Bulk modulus, mean nearest-neighbour distance and band gap for a set of crystals that contain magnesium

The table lists the bulk modulus, mean nearest-neighbour distance and band gap of 7 crystals that contain magnesium, calculated with r2SCAN in VASP. The mean atomic mass follows directly from the formula and is not a calculated value.

| crystal | structure | mean atomic mass (u) | bulk modulus (GPa) | mean nearest-neighbour distance (Å) | band gap (eV) |
|---|---|---|---|---|---|
| MgS | P6_3mc | 28.18 | 61 | 2.45 | 4.2 |
| Mg4AsBr5 | P-62m | 57.17 | 31 | 2.60 | 2.4 |
| Mg2InAgSe4 | I-42m | 73.40 | 51 | 2.59 | 1.7 |
| MgCd3O4 | Pm-3m | 53.19 | 152 | 2.32 | 0.4 |
| MgHg3Te4 | P-43m | 142.06 | 39 | 2.82 | 0.3 |
| MgBi2O6 | P-42_1m | 59.81 | 131 | 2.06 | 0.0 |
| Mg2Cu | antifluorite | 37.39 | 49 | 2.70 | 0.0 |

As a tendency, the bulk modulus is lower where the mean nearest-neighbour distance is larger. An exception: MgCd3O4 has a larger mean nearest-neighbour distance than MgBi2O6 (2.32 Å against 2.06 Å), and still its bulk modulus of 152 GPa is higher than that of MgBi2O6, 131 GPa. Of these, MgCd3O4 has the highest bulk modulus (152 GPa) and Mg4AsBr5 the lowest bulk modulus (31 GPa).